## Distance to the site's neighbours and change in volume per atom of mercury-doped crystals

This table covers 14 mercury-doped crystals. For each crystal it gives the distance to the site's neighbours and change in volume per atom. The values come from calculations with r2SCAN+rVV10, run in the unnamed code.

| crystal | crystal structure | defect | mean distance to neighbours (Å) | change in volume (%) |
|---|---|---|---|---|
| GeBi2Te4 | R-3m | Hg-doped, cell of 28 atoms | 3.339 | −1.21 |
| GeSb4Te6S | P-3m1 | Hg-doped, cell of 48 atoms | 3.084 | −1.14 |
| InAg6Sn | Pmm2 | Hg-doped, cell of 32 atoms | 3.009 | −0.53 |
| Ga3InAs4 | Amm2 | Hg-doped, cell of 32 atoms | 2.571 | −0.26 |
| Ga2Te5 | I4/m | Hg-doped, cell of 56 atoms | 2.824 | −0.15 |
| ScAl2In3N6 | P31m | Hg-doped, cell of 36 atoms | 2.242 | 0.38 |
| Ba3Zn2Au2P4 | P-3m1 | Hg-doped, cell of 44 atoms | 2.667 | 0.67 |
| In2Si2O7 | C2/m | Hg-doped, cell of 33 atoms | 2.311 | 1.06 |
| Mg2ZnSe2S | Cmc2_1 | Hg-doped, cell of 48 atoms | 2.593 | 1.11 |
| ZnCu2SiTe4 | I-42m | Hg-doped, cell of 32 atoms | 2.801 | 1.31 |
| Al2O3 | R-3c | Hg-doped, cell of 70 atoms | 2.189 | 2.17 |
| NbAlO4 | Pbcn | Hg-doped, cell of 48 atoms | 2.183 | 2.89 |
| InGaZnO4 | R3m | Hg-doped, cell of 28 atoms | 2.138 | 3.50 |
| ScAlGaInO6 | R3 | Hg-doped, cell of 40 atoms | 2.237 | 3.53 |

No crystal in the table has a change in volume per atom above that of Hg-doped ScAlGaInO6, which is 3.53 %. None has a change in volume per atom below that of Hg-doped GeBi2Te4, which is −1.21 %. The table shows a tendency. The change in volume per atom mostly falls as the distance to the site's neighbours grows. Hg-doped ZnCu2SiTe4 and Hg-doped ScAl2In3N6 go against this tendency. The distance to the site's neighbours of Hg-doped ZnCu2SiTe4 is larger, at 2.801 Å against 2.242 Å. Yet its change in volume per atom is larger, at 1.31 % against 0.38 %. The distance to the site's neighbours is almost equal for Hg-doped ScAl2In3N6 (2.242 Å) and Hg-doped ScAlGaInO6 (2.237 Å). The change in volume per atom is not. It is 0.38 % for Hg-doped ScAl2In3N6 and 3.53 % for Hg-doped ScAlGaInO6. The 5 crystals that contain oxygen have a mean change in volume per atom of 2.63 %. The remaining crystals have a mean of 0.02 %.